### Table of maximum shift of a host atom and maximum atomic spin moment for point defects in crystals that contain nitrogen

VASP was used with rev-vdW-DF2 to calculate the maximum shift of a host atom and maximum atomic spin moment of the 9 point defects in crystals that contain nitrogen tabulated below.

```
crystal	crystal structure	defect	max. shift of a host atom (Å)	max. spin moment of an atom (μB)
MnC2S2N2	P-1	S vacancy, cell of 27 atoms	0.676	4.25
ReNCl4	I4	N vacancy, cell of 23 atoms	0.503	0.96
AgNO2	Imm2	O vacancy, cell of 31 atoms	0.697	0.65
AlBN2	Cm	B vacancy, cell of 31 atoms	0.340	0.61
H6C6Br3N	P2_1/m	H vacancy (site 3 of 5), cell of 31 atoms	0.088	0.46
Al2GaBN4	Pm	Ga vacancy, cell of 31 atoms	0.147	0.45
AlB3N4	Pm	N vacancy (site 3 of 4), cell of 31 atoms	0.690	0.15
BN	P-6m2	N vacancy (site 2 of 2), cell of 35 atoms	0.078	0.10
ScB7N8	Cm	N vacancy (site 7 of 8), cell of 47 atoms	0.062	0.09
```

At 4.25 μB, the maximum atomic spin moment of the S vacancy in MnC2S2N2 is the largest in the table, whereas that of the N vacancy in ScB7N8, at 0.09 μB, is the smallest. In most cases, the entries with a larger maximum atomic spin moment are also those with a larger maximum shift of a host atom. The trend does not hold for the B vacancy in AlBN2 and the N vacancy in AlB3N4. Although the B vacancy in AlBN2 has the larger maximum atomic spin moment of the two (0.61 μB versus 0.15 μB), its maximum shift of a host atom of 0.340 Å is smaller than that of the N vacancy in AlB3N4 (0.690 Å). The S vacancy in MnC2S2N2 and the O vacancy in AgNO2 also run against the trend. At 4.25 μB, the maximum atomic spin moment of the S vacancy in MnC2S2N2 is larger than that of the O vacancy in AgNO2, which is 0.65 μB. Even so, the S vacancy in MnC2S2N2 has the smaller maximum shift of a host atom: 0.676 Å, compared with 0.697 Å for the O vacancy in AgNO2. Averaged over the 5 entries that contain boron, the maximum atomic spin moment is 0.28 μB, compared with 1.58 μB for the rest.